The volume per atom and density of crystals of three elements

For 11 crystals of three elements, the volume per atom and density were computed with LDA+SOC in VASP 6.6.1, and the results appear in the table. No calculation was needed for the mean atomic mass, which followed from each formula.

| crystal | mean atomic mass (u) | volume per atom (Å³) | density (g/cm³) |
|---|---|---|---|
| VMoC2 (P-3m1) | 42.73 | 9.562 | 7.42 |
| Ca3AsP (Pm-3m) | 45.23 | 29.652 | 2.53 |
| BaScO3 (cubic perovskite) | 46.06 | 13.860 | 5.52 |
| MgBeSe2 (P3m1) | 47.81 | 20.774 | 3.82 |
| MgZnSe2 (P3m1) | 61.91 | 23.526 | 4.37 |
| Ca3SbAs (Pm-3m) | 63.38 | 30.760 | 3.42 |
| Ca3BiAs (Pm-3m) | 80.83 | 31.350 | 4.28 |
| HfInCu2 (Heusler) | 105.10 | 15.228 | 11.46 |
| Ge2Sb2Te5 (P-3m1) | 114.09 | 28.605 | 6.62 |
| Ta2WMo (Heusler) | 160.42 | 16.127 | 16.52 |
| Ta2IrW (Heusler) | 184.49 | 15.943 | 19.21 |

The density and the volume per atom tended to move in opposite directions in this table. Not every pair followed this tendency. Ta2WMo had the higher density (16.52 g/cm³ against 5.52 g/cm³ for BaScO3), yet its volume per atom was larger: 16.127 Å³ against 13.860 Å³. The higher density of Ta2WMo came entirely from the weight of its atoms. They averaged 160.42 u, while those of BaScO3 averaged 46.06 u. That difference outweighed the larger volume per atom of Ta2WMo, because density is mean atomic mass divided by volume per atom. The mean volume per atom was 30.587 Å³ for the 3 crystals that contain calcium and 17.953 Å³ for the remainder. No crystal in the table exceeded the volume per atom of Ca3BiAs, which came to 31.350 Å³, and none fell below the 9.562 Å³ of VMoC2.